# Change in volume per atom and maximum gap near the Fermi level of point defects in crystals that contain silicon

We calculated the change in volume per atom and maximum gap near the Fermi level of 11 point defects in crystals that contain silicon with PBEsol, running the calculations in VASP. The table gathers the results.

```
crystal	crystal structure	defect	change in volume (%)	max. gap near the Fermi level (eV)
Ti2Pt2SiGe	R3m	B-doped, cell of 24 atoms	-1.3	0.819
Si	P6_3/mmc	2.78% Ga	0.2	0.221
SiSn5C6	P31m	B-doped, cell of 36 atoms	0.8	1.279
SiB3	Imma	S-doped, cell of 32 atoms	0.8	0.677
Si5GeN8	Pm	6.25% C	1.3	2.918
MgZnSi2N4	Pc	O-doped, cell of 32 atoms	1.3	2.986
TiSiO4	P2/c	4.17% N	1.4	1.437
Si7Ge	P-43m	Sn-doped, cell of 32 atoms	1.5	0.242
Si5SnN8	Pm	Ge-doped, cell of 28 atoms	1.6	2.849
SiC	P6_3mc	12.5% Al	2.0	0.698
Si3Ge3N8	R-3m	S-doped, cell of 28 atoms	4.9	0.648
```

The largest maximum gap near the Fermi level belongs to O-doped MgZnSi2N4 (2.986 eV), the smallest to Si with 2.78% Ga (0.221 eV). If you look for a link between change in volume per atom and maximum gap near the Fermi level here, you will not find a clear one.